We calculate the densities of states near the Fermi level of 16 crystals of space group R-3m with LDA, using Quantum ESPRESSO 7.5, and collect the results below. Before these runs, PBE+D3(BJ) relaxes each crystal structure. We take the mean atomic mass from the formula. It is not a calculation result.

```
crystal,DOS within 0.2 eV of the Fermi level (states/eV per atom),mean atomic mass (u)
YCl,1.58,62
Al2TeSe2,0.19,68
AlSb,0.43,74
Ti2PTe2,0.46,76
Al2Te2Se,0.30,78
Sc2GeTe2Se2,0.88,82
NbSe2,0.59,84
Sc2Te2Se,0.13,85
Ga2TeSe2,0.30,85
Mo3Se4,0.59,86
Ta2SiS2,0.36,91
Ga2Te2Se,0.40,95
TaSe2,0.53,113
Au4C3,0.43,118
Au4Ge3,0.33,144
PtTe,0.49,161
```

YCl tops the table in density of states near the Fermi level with 1.58 states/eV per atom. Sc2Te2Se sits at the bottom with 0.13 states/eV per atom. The table shows no clear relation between the density of states near the Fermi level and the mean atomic mass.